## Table of effective hole mass, effective electron mass and mean nearest-neighbour distance for crystals of three elements

The table lists the effective hole mass, effective electron mass and mean nearest-neighbour distance of 6 crystals of three elements, calculated with PBE in VASP.

\begin{tabular}{lrrrr}
\hline
crystal & structure & hole mass (mₑ) & electron mass (mₑ) & mean nearest-neighbour distance (Å) \\
\hline
ZnCdSe2 & P3m1 & 0.20 & 0.069 & 2.538 \\
Zn4HgS5 & I-4m2 & 0.34 & 0.140 & 2.385 \\
Sc5Ga2N7 & C2/m & 0.42 & 0.341 & 2.193 \\
HfGeO4 & I4\_1md & 1.79 & 0.326 & 1.935 \\
Ta2Cd2O7 & Fd-3m & 1.84 & 0.311 & 2.065 \\
Al4SiO8 & C2/m & 4.45 & 0.394 & 1.779 \\
\hline
\end{tabular}

For ZnCdSe2, a mean nearest-neighbour distance of 2.538 Å is obtained, the largest in the table. The smallest, 1.779 Å, is obtained for Al4SiO8. The mean nearest-neighbour distance and the effective hole mass tend to move in opposite directions, a larger mean nearest-neighbour distance usually being accompanied by a smaller effective hole mass. An exception is seen for Ta2Cd2O7 and HfGeO4: Ta2Cd2O7 has the larger mean nearest-neighbour distance of the two (2.065 Å against 1.935 Å), yet its effective hole mass is larger (1.84 mₑ against 1.79 mₑ).